Ionisation energy and surface energy of films with (0001) faces that contain oxygen

The ionisation energy and surface energy in the following table were computed in Quantum ESPRESSO 7.5 with PBEsol, for 13 films with (0001) faces that contain oxygen.

```
crystal        crystal structure    film  ionisation energy (eV)  surface energy (J/m²)
InCu3O2(0001)               R-3m   6.5 Å                     4.8                   0.11
ZnSnO3(0001)                 R-3  14.0 Å                     7.0                   0.45
Bi2O3(0001)                 R-3c   6.9 Å                     4.0                   0.47
Li2MnO2(0001)              P-3m1  10.5 Å                     1.7                   0.47
CdSnO3(0001)                 R-3  10.0 Å                     6.4                   0.58
La2O3(0001)                P-3m1  18.1 Å                     5.5                   0.77
MgGeO3(0001)                 R-3  18.3 Å                     5.8                   1.02
AlGaO3(0001)                 R-3  17.7 Å                     6.7                   1.12
GaInO3(0001)                 R-3  14.1 Å                     6.2                   1.19
Sc2O3(0001)                 R-3c   9.4 Å                     8.1                   1.32
Al2O3(0001)               P3_121  11.0 Å                     7.0                   1.48
GeO2(0001)                P3_221   5.7 Å                     8.1                   1.73
SiO2(0001)                P3_121  10.9 Å                     8.3                   2.37
```

Crystals with a higher ionisation energy mostly have a higher surface energy as well. ZnSnO3(0001) and MgGeO3(0001) go against this. The ionisation energy of ZnSnO3(0001) is higher (7.0 eV against 5.8 eV), but its surface energy is lower than that of MgGeO3(0001) (0.45 J/m² against 1.02 J/m²). The lowest ionisation energy belongs to Li2MnO2(0001), at 1.7 eV. The highest belongs to SiO2(0001), at 8.3 eV.